Electronic permittivity and band gap for a set of crystals that contain zinc

Values: electronic permittivity and band gap of 7 crystals that contain zinc, obtained from PBEsol calculations run in VASP.

| crystal | electronic relative permittivity | band gap (eV) |
|---|---|---|
| ZnBe3Te4 (R3m) | 7.864 | 1.58 |
| LiZnF3 (Pnma) | 2.422 | 3.95 |
| HfZnGeSnO6 (R3) | 5.604 | 1.89 |
| Mg3ZnS4 (P-6m2) | 5.095 | 1.62 |
| Mg3ZnS4 (Cmmm) | 6.376 | 1.19 |
| Mg3Zn2CdS6 (P3m1) | 5.066 | 1.90 |
| Sr2ZnMoO6 (I4/m) | 5.344 | 2.19 |

Crystals with a larger band gap mostly have a lower electronic permittivity. Compare ZnBe3Te4 and Mg3ZnS4 (Cmmm): the band gap is 1.58 eV against 1.19 eV, so larger for ZnBe3Te4, but the electronic permittivity of ZnBe3Te4, 7.864, is higher than the 6.376 of Mg3ZnS4 (Cmmm). The band gap ranges from 1.19 eV for Mg3ZnS4 (Cmmm) to 3.95 eV for LiZnF3.